Data set: volume per atom, band gap and density of crystals that contain oxygen

The table below gives calculated volume per atom, band gap and density for 11 crystals that contain oxygen, obtained with r2SCAN as implemented in the unnamed plane-wave code. Mean atomic masses are included for reference and are derived from the formulae, not from the calculations.

```json
[
  {"crystal": "ZrHfSn2O8 (Pmm2)", "volume per atom (Å³)": 20.46, "band gap (eV)": 3.6, "mean atomic mass (u)": 52.93, "density (g/cm³)": 4.30},
  {"crystal": "Ba2YCu3O6 (P4/mmm)", "volume per atom (Å³)": 14.68, "band gap (eV)": 0.0, "mean atomic mass (u)": 54.18, "density (g/cm³)": 6.13},
  {"crystal": "BaSrHfSnO6 (F-43m)", "volume per atom (Å³)": 14.00, "band gap (eV)": 4.9, "mean atomic mass (u)": 61.81, "density (g/cm³)": 7.33},
  {"crystal": "Ba2HfTiO6 (Pmm2)", "volume per atom (Å³)": 13.83, "band gap (eV)": 2.8, "mean atomic mass (u)": 59.70, "density (g/cm³)": 7.17},
  {"crystal": "LiAgO (half-Heusler)", "volume per atom (Å³)": 12.71, "band gap (eV)": 0.0, "mean atomic mass (u)": 43.60, "density (g/cm³)": 5.70},
  {"crystal": "Nb2O5 (Pmm2)", "volume per atom (Å³)": 12.42, "band gap (eV)": 1.8, "mean atomic mass (u)": 37.97, "density (g/cm³)": 5.08},
  {"crystal": "NaLi3Cu4O4 (Imm2)", "volume per atom (Å³)": 12.39, "band gap (eV)": 1.6, "mean atomic mass (u)": 30.17, "density (g/cm³)": 4.04},
  {"crystal": "TiSnO4 (Pmmm)", "volume per atom (Å³)": 11.27, "band gap (eV)": 2.2, "mean atomic mass (u)": 38.43, "density (g/cm³)": 5.66},
  {"crystal": "VWO4 (P2_1/m)", "volume per atom (Å³)": 11.27, "band gap (eV)": 0.0, "mean atomic mass (u)": 49.80, "density (g/cm³)": 7.34},
  {"crystal": "Cd2SiO4 (Pbam)", "volume per atom (Å³)": 10.77, "band gap (eV)": 1.7, "mean atomic mass (u)": 45.27, "density (g/cm³)": 6.98},
  {"crystal": "MgZn3O4 (P4/mmm)", "volume per atom (Å³)": 9.62, "band gap (eV)": 2.0, "mean atomic mass (u)": 35.56, "density (g/cm³)": 6.14}
]
```

On the whole, volume per atom and mean atomic mass rise together: where the volume per atom is larger, the mean atomic mass tends to be higher as well. Nb2O5 and Cd2SiO4 go against this tendency. The volume per atom of Nb2O5 is larger (12.42 Å³ compared with 10.77 Å³), but its mean atomic mass, at 37.97 u, is lower than the 45.27 u of Cd2SiO4. The same holds for ZrHfSn2O8 compared with BaSrHfSnO6: although the volume per atom of ZrHfSn2O8 (20.46 Å³) is larger than that of BaSrHfSnO6 (14.00 Å³), the mean atomic mass of ZrHfSn2O8 is lower, at 52.93 u against 61.81 u. ZrHfSn2O8 has the largest volume per atom of all entries, at 20.46 Å³. At the other end is MgZn3O4, with 9.62 Å³. Taking only the 3 crystals that contain hafnium, the mean volume per atom comes to 16.10 Å³. The other crystals give a mean of 11.89 Å³.